The following table contains calculated values of the Fermi velocity and density of states near the Fermi level for 6 crystals that contain antimony. The calculations were performed in VASP with r2SCAN. All crystal structures had been relaxed with rev-vdW-DF2 before the present calculations were made. The mean atomic mass is not a calculated result. It follows directly from the chemical formula.

| crystal | structure | mean Fermi velocity (×10⁵ m/s) | DOS within 0.2 eV of the Fermi level (states/eV per atom) | mean atomic mass (u) |
|---|---|---|---|---|
| GaSb | P4/nmm | 8.96 | 0.47 | 96 |
| GaBSbP | R3m | 9.38 | 0.33 | 58 |
| GaSb | rock salt | 11.54 | 0.56 | 96 |
| GePbSbAs | R3m | 10.37 | 0.33 | 119 |
| B2SbN | P-3m1 | 10.92 | 0.25 | 39 |
| InBSbP | R3m | 8.84 | 0.30 | 70 |

The Fermi velocity ranges from 8.84 ×10⁵ m/s for InBSbP to 11.54 ×10⁵ m/s for GaSb (rock salt). From these data, no systematic connection between density of states near the Fermi level and Fermi velocity can be identified.